For 13 crystals of space group P-4m2, the volume per atom and elastic constant C11 were calculated with EAM in LAMMPS, and the table gathers the results.

```
crystal     volume per atom (Å³)  C11 (GPa)
FeCo3Cu3W                   12.0      136.7
Cu7Ag2Pt3                   13.0      154.2
Fe2Co3Cu3                   11.6      156.6
Fe2Ni3Au3                   13.4      157.3
AlFeCo3Pd3                  13.3      193.0
FeCo3Ni3Pd                  11.7      201.6
FeCo2Ni4Pd                  11.6      205.7
Fe4Ni7Pt5                   11.9      226.0
FeCo3Ni3Pt                  11.3      226.8
Co3Ni3Pt2                   11.6      242.3
Fe2Co3Pt3                   12.4      242.4
Co3Pt3Mo2                   13.7      244.5
FeCo3Pt4                    12.9      305.7
```

At the top stands FeCo3Pt4, whose elastic constant C11 of 305.7 GPa is the highest in the table. At the other end lies FeCo3Cu3W, at 136.7 GPa. In this table, volume per atom and elastic constant C11 show no clear relation. Those that contain copper, 3 in all, reach a mean elastic constant C11 of 149.2 GPa, while the remaining crystals average 224.5 GPa.

Not all of these crystals are known to be makeable. Calculations like these cannot settle that, and some of the crystals exist only on paper.